# Elastic constant C44, mean nearest-neighbour distance and density of crystals of space group P4mm

Below are elastic constant C44, mean nearest-neighbour distance and density of 7 crystals of space group P4mm. All values were calculated with SevenNet-0 in SevenNet 0.13.0.

| crystal | C44 (GPa) | mean nearest-neighbour distance (Å) | density (g/cm³) |
|---|---|---|---|
| SrCaCr2Bi4 | 9.55 | 3.13 | 7.6 |
| In2CuAu3 | 14.29 | 2.78 | 13.1 |
| ZnCrInFe | 30.61 | 2.54 | 8.0 |
| Mn3Ni2Pt3 | 48.35 | 2.54 | 13.3 |
| TiAlCoCu | 71.05 | 2.52 | 6.2 |
| TaAlCoNi | 69.94 | 2.50 | 10.4 |
| ZrHfIr6B | 55.03 | 2.39 | 17.7 |

The elastic constant C44 is highest for TiAlCoCu, at 71.05 GPa, and lowest for SrCaCr2Bi4, at 9.55 GPa. Crystals with a larger mean nearest-neighbour distance mostly have a lower elastic constant C44. TiAlCoCu does not fit this trend. Its mean nearest-neighbour distance is larger than that of ZrHfIr6B (2.52 Å against 2.39 Å), yet its elastic constant C44 is higher (71.05 GPa against 55.03 GPa).